This table holds change in volume per atom and substitution energy of 9 antimony-doped crystals that contain sulfur, all worked out by calculation in VASP with PBEsol.

| crystal | crystal structure | defect | change in volume (%) | substitution energy (eV) |
|---|---|---|---|---|
| CdZnS2 | P3m1 | Sb-doped, cell of 32 atoms | 3.482 | 3.08 |
| Zn3HgTe2S2 | P3m1 | Sb-doped, cell of 48 atoms | -0.345 | 1.20 |
| CdS2 | Pa-3 | Sb-doped, cell of 24 atoms | 2.811 | 1.30 |
| ReMoTe2S2 | Imm2 | Sb-doped, cell of 24 atoms | 6.648 | 2.06 |
| Ni3Sn2S2 | R-3m | Sb-doped, cell of 28 atoms | 0.134 | 0.30 |
| MgZnSeS | P3m1 | Sb-doped, cell of 36 atoms | 1.343 | 2.75 |
| Mg4TeS3 | P3m1 | Sb-doped, cell of 32 atoms | -0.328 | 1.80 |
| Pb2TeS | P4/mmm | Sb-doped, cell of 32 atoms | -0.737 | 1.15 |
| Zn6TeSe3S2 | P3m1 | Sb-doped, cell of 36 atoms | 1.131 | 2.34 |

The change in volume per atom ranges from -0.737 % for Sb-doped Pb2TeS to 6.648 % for Sb-doped ReMoTe2S2. The tendency is for the substitution energy to be higher in crystals whose change in volume per atom is larger. Not every pair follows the tendency. Sb-doped CdS2 has a larger change in volume per atom than Sb-doped Zn6TeSe3S2 (2.811 % and 1.131 %), but its substitution energy is lower (1.30 eV and 2.34 eV). Only neutral defects are considered. Atoms added or removed are exchanged with the pure elements.